Crystals that contain nitrogen: density, formation energy and volume per atom

Here we give the density, formation energy and volume per atom of 15 crystals that contain nitrogen. The values come from PBEsol calculations in VASP 6.6.1. The calculations do not give the mean atomic mass. We obtain it from the formula. Keep in mind that these calculations do not show whether every crystal can be made. Some exist only on paper.

```
crystal,structure,density (g/cm³),formation energy (eV/atom),mean atomic mass (u),volume per atom (Å³)
Hf4Mo2CN5,P-3m1,12.5,-1.1762,82,10.9
TiTa2CN2,P-6m2,11.8,-1.0818,75,10.5
Nb6WC2N5,P3m1,9.2,-0.9511,60,10.7
Cu4OsN4,P-43m,8.4,0.5738,56,11.0
InN,P6_3/mmc,8.2,0.3950,64,13.0
Zr2MoN3,I4/mmm,7.9,-1.4161,53,11.2
ZrNbCN,P4mm,7.6,-1.1872,53,11.5
MoN,zinc blende,7.5,-0.2208,55,12.2
NbV2N3,P-62m,6.6,-1.2530,39,9.9
GaAs3N4,P-4m2,5.3,0.5954,44,13.6
Al4In2PN5,P3m1,4.5,-0.7225,37,13.5
SrCaNF,R3m,4.0,-2.0156,40,16.8
V3Al3N8,R3,3.6,-0.9124,25,11.4
Sc5C3N,P6_3mc,3.3,-0.6599,31,15.3
KN3,R-3m,1.7,-0.2446,20,20.2
```

Of all crystals here, KN3 has the largest volume per atom. Its value is 20.2 Å³. The smallest volume per atom belongs to NbV2N3, with 9.9 Å³. In most cases, a crystal with a larger volume per atom has a lower density. This is a tendency, not a law. Among the departures from this tendency is Cu4OsN4. Its volume per atom of 11.0 Å³ exceeds the 9.9 Å³ of NbV2N3, whereas its density (8.4 g/cm³) is higher than the 6.6 g/cm³ found for NbV2N3. The atoms of Cu4OsN4 have a mean mass of 56 u. Those of NbV2N3 have 39 u. This difference explains why Cu4OsN4 is the denser crystal, even with its larger volume per atom. Density is simply mean atomic mass divided by volume per atom. Split the table in two. The 3 crystals that contain niobium have a mean volume per atom of 10.7 Å³. The remaining ones average 13.3 Å³.